## Band gaps for a set of crystals with the zinc-blende structure

The 11 crystals with the zinc-blende structure in the table are listed with their band gaps. These were obtained from calculations with PBEsol in FLEUR. The geometries come from an earlier relaxation with PBE. The mean atomic mass is not a calculated result. It follows from the formula.

| crystal | band gap (eV) | mean atomic mass (u) |
|---|---|---|
| BeO | 6.65 | 12.51 |
| BN | 4.28 | 12.41 |
| BeSe | 2.53 | 43.99 |
| BP | 1.14 | 20.89 |
| BAs | 1.11 | 42.87 |
| CdS | 0.90 | 72.23 |
| BSb | 0.69 | 66.28 |
| CdSe | 0.37 | 95.69 |
| InBi | 0.00 | 161.90 |
| TaGe | 0.00 | 126.79 |
| GaBi | 0.00 | 139.35 |

In most cases, a crystal whose mean atomic mass is higher has a smaller band gap. BeO and BN run against this tendency. BeO has the higher mean atomic mass, 12.51 u against 12.41 u, but its band gap, 6.65 eV, is larger than the 4.28 eV of BN. Along BN 4.28 eV, BP 1.14 eV, BAs 1.11 eV, BSb 0.69 eV, the band gap drops at each step as one element is replaced by the next in its group.